Here I collect 9 crystals of space group P-43m that contain selenium together with their shear modulus and lattice parameter a. All values come from my own PET-OMAD-S calculations in UPET.

```
crystal   shear modulus (GPa)  a (Å)
Zn3CdSe4                24.81   5.75
Hg4SeS3                 13.83   5.94
Na7LiSe4                13.89   6.70
ZnCd3Se4                18.16   5.97
Be4SeS3                 59.59   4.91
Cd4SeS3                 15.52   5.89
K4TiSe4                  9.03   6.60
Zn4SeS3                 32.14   5.43
NbCu3Se4                22.09   5.59
```

The lattice parameter a ranges from 4.91 Å for Be4SeS3 up to 6.70 Å for Na7LiSe4. Where the shear modulus is higher, the lattice parameter a is mostly smaller. I would point to Zn3CdSe4 and NbCu3Se4 as a case that goes against this. Although Zn3CdSe4 has the higher shear modulus (24.81 GPa, compared with 22.09 GPa), its lattice parameter a (5.75 Å) is larger than that of NbCu3Se4 (5.59 Å).